The table lists the maximum shift of a host atom and maximum atomic spin moment of 14 nitrogen vacancies, all calculated with PBE in VASP.

\begin{tabular}{lrrrr}
\hline
crystal & crystal structure & defect & max. shift of a host atom (Å) & max. spin moment of an atom (μB) \\
\hline
Al2GaN3 & R3 & N vacancy (site 1 of 4), cell of 47 atoms & 0.012 & 0.03 \\
AlN & wurtzite & N vacancy, cell of 35 atoms & 0.033 & 0.04 \\
Al5GaN6 & P31m & N vacancy (site 1 of 3), cell of 35 atoms & 0.036 & 0.04 \\
YN & zinc blende & N vacancy, cell of 31 atoms & 0.088 & 0.06 \\
Si3Ge3N8 & P-6 & N vacancy (next to 3 Si), cell of 27 atoms & 0.074 & 0.10 \\
Hf3Si3N8 & R3 & N vacancy (next to 2 Si), cell of 27 atoms & 0.241 & 0.10 \\
Ge3N4 & I-43d & N vacancy, cell of 27 atoms & 0.122 & 0.10 \\
InAlN2 & P3m1 & N vacancy (site 4 of 6), cell of 35 atoms & 0.161 & 0.13 \\
ScAlN2 & P3m1 & N vacancy (site 7 of 8), cell of 47 atoms & 0.088 & 0.14 \\
GaAlN2 & P-4m2 & N vacancy, cell of 31 atoms & 0.104 & 0.14 \\
ScAlInN3 & P3m1 & N vacancy (next to 3 In and 3 Sc), cell of 23 atoms & 0.069 & 0.14 \\
Si2GeN4 & I-42d & N vacancy, cell of 27 atoms & 0.108 & 0.20 \\
Ba2Zr2N3F3 & P-4m2 & N vacancy (6-fold site), cell of 29 atoms & 0.166 & 0.26 \\
NaCNO & R3m & N vacancy, cell of 31 atoms & 0.401 & 0.30 \\
\hline
\end{tabular}

Sort by maximum shift of a host atom and the maximum atomic spin moment mostly climbs along, though a few crystals step out of line. The N vacancy in Hf3Si3N8 breaks this: its maximum shift of a host atom is larger than that of the N vacancy in ScAlN2, 0.241 Å against 0.088 Å, yet its maximum atomic spin moment is smaller, 0.10 μB against 0.14 μB. The N vacancy in NaCNO has the largest maximum shift of a host atom in the table, 0.401 Å, while the N vacancy in Al2GaN3 has the smallest, 0.012 Å. The mean maximum shift of a host atom is 0.072 Å for the 7 crystals that contain aluminium and 0.171 Å for all the others.